Crystals that contain gallium: minimum direct gaps

Here we look at 13 crystals that contain gallium. Their minimum direct gaps were calculated in GPAW with PBE0@PBE, and the table below shows the results. Before these calculations, all structures were relaxed with a different method, PBEsol. Only the mean atomic mass stands apart here, as it is obtained from the formula and not from the calculations.

| crystal | structure | mean atomic mass (u) | minimum direct gap (eV) |
|---|---|---|---|
| Al3Ga2InAs6 | Cm | 65.4 | 2.32 |
| Al2GaIn3N6 | Cm | 46.0 | 2.35 |
| BaGa2As2 | P2_1/c | 85.3 | 2.53 |
| GaP | wurtzite | 50.3 | 2.83 |
| GaBiS3 | P2_1/m | 75.0 | 3.06 |
| AlGa2P3 | I-4m2 | 43.2 | 3.14 |
| Al4GaP5 | Cm | 33.3 | 3.46 |
| Y2GaN3 | Cm | 48.3 | 3.47 |
| Al2Ga3InN6 | Cm | 38.5 | 3.68 |
| Al5GaN6 | Pm | 24.1 | 5.15 |
| Ga2O3 | R-3 | 37.5 | 5.36 |
| Al2GaN3 | Cmc2_1 | 27.6 | 5.42 |
| GaBO3 | R-3c | 25.7 | 6.82 |

Crystals with a higher mean atomic mass tend to have a smaller minimum direct gap. You can see an exception in GaBiS3 and Al2GaIn3N6: GaBiS3 has the higher mean atomic mass of the two, 75.0 u compared with 46.0 u, and still its minimum direct gap (3.06 eV) is larger than that of Al2GaIn3N6 (2.35 eV). Grouping the crystals gives the following means for the minimum direct gap: 2.78 eV for the 3 that contain indium, and 4.12 eV for the remainder. Of all the crystals here, GaBO3 has the largest minimum direct gap (6.82 eV), while Al3Ga2InAs6 has the smallest (2.32 eV).